Crystals that contain potassium: band gap and effective electron mass

The values in the table are not measured but calculated: band gap and effective electron mass for 8 crystals that contain potassium, obtained with LDA in Quantum ESPRESSO 7.5. The atomic positions and cell shapes come from an earlier relaxation with PBEsol. Keep in mind that the mean atomic mass needs no calculation of this kind, since the formula alone fixes it.

| crystal | band gap (eV) | electron mass (mₑ) | mean atomic mass (u) |
|---|---|---|---|
| KAgO2 (Cmcm) | 0.99 | 1.0 | 44.7 |
| KLiO (I4/mmm) | 1.54 | 0.5 | 20.7 |
| KNaTe (P4/nmm) | 1.82 | 0.2 | 63.2 |
| KLiTe (P4/nmm) | 2.35 | 0.2 | 57.9 |
| CsKHCl (P4mm) | 2.58 | 0.8 | 52.1 |
| KPH2SO3 (Cm) | 4.41 | 0.4 | 19.0 |
| Cs2KYCl6 (Fm-3m) | 4.87 | 0.4 | 60.7 |
| RbKAl2F8 (Cmmm) | 6.82 | 0.5 | 27.5 |

Of the crystals in the table, RbKAl2F8 has the largest band gap, 6.82 eV, and KAgO2 the smallest, 0.99 eV. In this table, the effective electron mass and the band gap show no clear relation.